Results for crystals of the CsCl type: transverse speed of sound and mean nearest-neighbour distance

The table lists transverse speed of sound and mean nearest-neighbour distance for 8 crystals of the CsCl type, calculated with vdW-DF-cx in SIESTA 5.4.2.

```
crystal  transverse speed of sound (km/s)  mean nearest-neighbour distance (Å)
MnCo                                3.607                                 2.44
AlCo                                4.236                                 2.46
VMn                                 4.249                                 2.46
VFe                                 2.957                                 2.47
FeRh                                2.803                                 2.58
VRu                                 2.857                                 2.58
TaNb                                1.955                                 2.84
LuAu                                1.788                                 3.01
```

The highest transverse speed of sound belongs to VMn (4.249 km/s), the lowest to LuAu (1.788 km/s). Crystals with a larger mean nearest-neighbour distance tend to have a lower transverse speed of sound. Exceptions exist, among them VMn and MnCo. The mean nearest-neighbour distance of VMn is larger (2.46 Å versus 2.44 Å), while its transverse speed of sound is higher (4.249 km/s versus 3.607 km/s).